For 12 films that contain tellurium I calculated the mean nearest-neighbour distance and surface energy with PET-OMat-S, using UPET 0.3.1. The results are in the table.

```
crystal           crystal structure    film  mean nearest-neighbour distance (Å)  surface energy (J/m²)
CdSnTe3(11-20)                  R3m   8.8 Å                               2.8667                  −0.01
Pb2TeS(110)                  P4/mmm   6.3 Å                               2.8664                   0.05
Ag2Te(001)                   P2_1/c   7.7 Å                               2.7547                   0.06
TaTe4(110)                   P4/mcc   9.2 Å                               2.8514                   0.11
HgCdTe2(110)                 Pmc2_1   4.0 Å                               2.8015                   0.12
TeSe(110)                    P4/mmm  11.5 Å                               2.9112                   0.15
MgCdTe2(11-20)                 P3m1   9.1 Å                               2.7839                   0.22
GaAgTe2(110)                  I-42d   8.9 Å                               2.6547                   0.22
ZnCd3Te2Se2(010)                 Cm   6.6 Å                               2.6090                   0.22
MnCrTe2(11-20)                P-3m1   4.2 Å                               2.7447                   0.24
Bi2TeSe(11-20)                 R-3m   7.0 Å                               2.9981                   0.26
RbKLa2Te4(010)                 C2/m   4.7 Å                               3.2045                   0.33
```

The surface energy and the mean nearest-neighbour distance do not appear to be related in any clear way here. Of all entries, RbKLa2Te4(010) comes out with the highest surface energy (0.33 J/m²). The lowest surface energy is that of CdSnTe3(11-20), at −0.01 J/m².